In this experiment 13 crystals that contain selenium were calculated with r2SCAN+D3(BJ)-ATM in the unnamed plane-wave code, and their volume per atom, density, band gap and shear modulus are set out below.

```
crystal        structure  volume per atom (Å³)  density (g/cm³)  band gap (eV)  shear modulus (GPa)
RuSe2               Pa-3                17.568             8.16            0.5                105.7
MoSeS              P-6m2                19.396             5.91            0.7                 35.8
Zn2SeS             P-4m2                20.866             4.81            2.2                 32.8
Mo4Te3Se5             Pm                22.766             7.06            0.9                 30.1
Mg3Zn2CdSe3S3       P31m                23.407             3.84            2.4                 21.2
ZnCdSe2              R3m                25.372             5.49            1.2                 20.4
RuSe2           P6_3/mmc                20.494             7.00            0.0                 19.9
In2SeS            Pmn2_1                25.512             5.54            1.4                 19.8
Mg3ZnCd2Se3S3       P31m                24.377             3.95            2.2                 19.1
RuSe2          CdI2 type                19.435             7.38            0.0                 19.0
BaAg2GeSe4          I222                26.530             5.80            0.5                 16.0
InSe           rock salt                24.822             6.48            0.0                 15.5
InSe               P-6m2                29.746             5.41            0.8                 14.5
```

The volume per atom and the shear modulus broadly run against each other: crystals whose volume per atom is larger mostly have a lower shear modulus. The tendency fails for Mg3Zn2CdSe3S3 relative to RuSe2 (CdI2 type): the volume per atom is larger for Mg3Zn2CdSe3S3 (23.407 Å³, as against 19.435 Å³), whereas the shear modulus is higher (21.2 GPa, as against 19.0 GPa). Another exception is found for Mo4Te3Se5 and RuSe2 (P6_3/mmc). The volume per atom of Mo4Te3Se5 (22.766 Å³) is larger than that of RuSe2 (P6_3/mmc) (20.494 Å³), whereas the shear modulus of Mo4Te3Se5, at 30.1 GPa, is higher than the 19.9 GPa obtained for RuSe2 (P6_3/mmc). The shear modulus ranges from 14.5 GPa for InSe (P-6m2) to 105.7 GPa for RuSe2 (Pa-3). For the 3 crystals that contain ruthenium, the mean shear modulus comes to 48.2 GPa. The remaining crystals average 22.5 GPa.